The table lists the change in volume per atom and density of states near the Fermi level of 18 point defects in crystals that contain aluminium, calculated with PBEsol in the unnamed code.

\begin{tabular}{lrrrr}
\hline
crystal & crystal structure & defect & change in volume (\%) & DOS within 0.4 eV of the Fermi level (states/eV per atom) \\
\hline
La6MgAl & P4/mmm & Au-doped, cell of 32 atoms & -1.383 & 1.3 \\
AlRu & CsCl type & Mg-doped, cell of 64 atoms & 0.673 & 0.7 \\
MnAlCo2 & Heusler & Cu-doped, cell of 32 atoms & 0.137 & 0.7 \\
ThAlRh & P-62m & 11.1\% Zn & -0.297 & 0.7 \\
TiAlCo2 & Heusler & Sn-doped, cell of 32 atoms & 1.777 & 0.6 \\
MnAlGe & P4/nmm & 12.5\% Sn & 2.182 & 0.5 \\
Nb2AlMo2C3 & P6\_3/mmc & 16.7\% P & 3.737 & 0.5 \\
AlPt3 & I4/mcm & Au-doped, cell of 32 atoms & 0.522 & 0.5 \\
AlNi & CsCl type & 3.12\% Hf & 1.131 & 0.4 \\
Ti2AlC & P6\_3/mmc & N-doped, cell of 32 atoms & -0.677 & 0.4 \\
Al & I4/mmm & 1.56\% Ru & -0.958 & 0.4 \\
Al2CoAg & P4/mmm & Sn-doped, cell of 32 atoms & 1.926 & 0.4 \\
Ti3Ta3Al2C4 & P3m1 & Nb-doped, cell of 48 atoms & 0.246 & 0.3 \\
Al3Cu3Ag & R3m & 8.33\% Sn & 2.438 & 0.3 \\
Al2Cu & I4/mcm & 6.25\% Sb & 2.657 & 0.3 \\
NbAlRu2 & Heusler & Cd-doped, cell of 32 atoms & 1.004 & 0.3 \\
Al3Ir & P6\_3/mmc & 12.5\% Pt & 0.314 & 0.2 \\
AlPt & P2\_13 & 6.25\% Mn & 0.039 & 0.2 \\
\hline
\end{tabular}

Change in volume per atom and density of states near the Fermi level show no clear relation in this table. Nb2AlMo2C3 with 16.7% P has the largest change in volume per atom in the table (3.737 %), and Au-doped La6MgAl has the smallest (-1.383 %).